Calculated values of the volume per atom, formation energy and density are given below for 13 crystals that contain niobium. They were obtained with PBE, using VASP. The column of mean atomic masses is derived from the formulae and does not depend on the calculations.

| crystal | structure | mean atomic mass (u) | volume per atom (Å³) | formation energy (eV/atom) | density (g/cm³) |
|---|---|---|---|---|---|
| Li2ScNbRh4 | R-3m | 70.42 | 14.642 | -0.542 | 7.99 |
| SrLiLaNb3O9 | P3m1 | 43.75 | 13.169 | -2.762 | 5.52 |
| Hf3NbN4 | Pm-3m | 85.55 | 11.444 | -1.567 | 12.41 |
| Ta3Nb2VN6 | Pm | 71.97 | 10.607 | -1.142 | 11.27 |
| Nb3W | Fm-3m | 115.64 | 17.460 | -0.032 | 11.00 |
| Ta6NbSbN8O8 | P1 | 64.18 | 13.806 | -1.683 | 7.72 |
| ScNbO4 | P2/c | 33.64 | 11.915 | -3.111 | 4.69 |
| Ba2HfNbO6 | P4/mmm | 64.21 | 14.461 | -3.095 | 7.37 |
| RbKNb2O6 | P4mm | 40.64 | 16.379 | -2.542 | 4.12 |
| Nb4AgBiO12 | P-1 | 48.91 | 17.952 | -2.268 | 4.52 |
| HfNb3S4O4 | Cmmm | 54.12 | 15.947 | -1.790 | 5.64 |
| NbPS5 | Pm | 40.60 | 28.835 | -0.371 | 2.34 |
| NbMoCN | R3m | 53.72 | 10.890 | -0.461 | 8.19 |

As a rule, though not without exceptions, the crystals with the higher mean atomic masses are also those with the higher densities. An exception is provided by Ba2HfNbO6 and NbMoCN. The mean atomic mass is higher for Ba2HfNbO6, at 64.21 u compared with 53.72 u, yet the density of Ba2HfNbO6 is lower, at 7.37 g/cm³ compared with 8.19 g/cm³.

The lower density of Ba2HfNbO6, whose atoms are the heavier, is explained by the volume per atom. For Ba2HfNbO6 it amounts to 14.461 Å³, whereas for NbMoCN it is 10.890 Å³. The mean density is 9.90 g/cm³ among the 4 crystals that contain nitrogen and 5.91 g/cm³ among the remaining ones.